# Crystals of space group Fm-3m compared by density of states near the Fermi level and Fermi velocity

For 10 crystals of space group Fm-3m, the table gives density of states near the Fermi level and Fermi velocity. Everything in it was computed with LDA in CP2K. The structures themselves come from an earlier relaxation with PBEsol, not with the method used here. The mean atomic mass isn't a calculated result. It follows directly from the formula.

| crystal | DOS within 0.2 eV of the Fermi level (states/eV per atom) | mean Fermi velocity (×10⁵ m/s) | mean atomic mass (u) |
|---|---|---|---|
| GaFe3 | 0.946 | 2.62 | 59.31 |
| AlFe3 | 0.877 | 2.63 | 48.63 |
| Fe3Si | 0.688 | 2.92 | 48.91 |
| Fe3Sn | 0.861 | 3.42 | 71.56 |
| Ni3Si | 0.655 | 4.62 | 51.04 |
| Ni3Sn | 0.697 | 4.67 | 73.70 |
| Cu3Si | 0.219 | 11.15 | 54.68 |
| Ag3Sn | 0.218 | 11.63 | 110.58 |
| Ge3Sn | 0.522 | 12.34 | 84.15 |
| Cu3Sn | 0.209 | 12.56 | 77.34 |

Crystals with a higher density of states near the Fermi level mostly have a lower Fermi velocity, though not in every case. It doesn't hold for Fe3Sn and Fe3Si. With 0.861 states/eV per atom against 0.688 states/eV per atom, Fe3Sn has the higher density of states near the Fermi level of the two, yet its Fermi velocity (3.42 ×10⁵ m/s) is higher than that of Fe3Si (2.92 ×10⁵ m/s). Of all the crystals listed, Cu3Sn has the highest Fermi velocity and GaFe3 the lowest Fermi velocity: 12.56 ×10⁵ m/s and 2.62 ×10⁵ m/s, respectively.